For 15 crystals of space group P6_3/mmc that contain oxygen, the band gap and formation energy were calculated at the PBEsol level using the unnamed plane-wave code. The results are collected in the following table. Note on the columns: the mean atomic mass is obtained from the formula, not from the calculations.

```
crystal,band gap (eV),mean atomic mass (u),formation energy (eV/atom)
SiO2,5.48,20,-2.84
MgO,3.27,20,-2.70
SrTiO3,1.82,37,-3.21
AlInCu2O5,0.00,39,-1.43
RbScO2,0.92,41,-2.48
YCuO2,2.64,46,-2.41
AlInCd2O5,0.32,50,-1.71
SrSnO3,2.15,51,-2.00
SrO,2.61,52,-2.74
YAgO2,2.60,57,-2.31
BaPdO3,1.38,58,-1.54
Ba3BPO3,1.29,63,-2.32
KTaO2,1.01,63,-2.17
InAuO2,0.00,86,-1.00
Ba2Mn2Bi2O,0.00,117,-0.83
```

Averaged over the 3 crystals that contain indium, the band gap is 0.11 eV, compared with 2.10 eV for the remaining crystals. A higher formation energy mostly goes with a smaller band gap in this table. The trend does not hold for every pair. SrSnO3 has the higher formation energy (-2.00 eV/atom against -2.48 eV/atom), yet its band gap is larger than that of RbScO2 (2.15 eV against 0.92 eV). Band gaps calculated with PBEsol are usually smaller than measured ones.